**Young's modulus and volume per atom of crystals of space group C2/m**

Calculated Young's modulus and volume per atom for 9 crystals of space group C2/m. Method MACE-MPA-0, program MACE.

| crystal | Young's modulus (GPa) | volume per atom (Å³) |
|---|---|---|
| In3Au5Se4 | 14.6 | 27.857 |
| SrRuO3 | 47.1 | 13.239 |
| CaYAgGe | 61.3 | 25.103 |
| Li2TaBiN4 | 140.2 | 11.927 |
| Mg4HfTiO8 | 189.1 | 11.511 |
| TiTa2Nb2N5 | 207.6 | 10.688 |
| Zr2TiNbO8 | 215.0 | 12.444 |
| ZrTa5N6 | 220.0 | 11.329 |
| ZrHf2SnO8 | 255.1 | 11.117 |

In3Au5Se4 has the largest volume per atom in the table, 27.857 Å³. TiTa2Nb2N5 has the smallest, 10.688 Å³. In most rows a higher Young's modulus goes with a smaller volume per atom. Zr2TiNbO8 vs Mg4HfTiO8: the Young's modulus of Zr2TiNbO8 is higher (215.0 GPa vs 189.1 GPa), its volume per atom larger (12.444 Å³ vs 11.511 Å³). Contrary to the trend.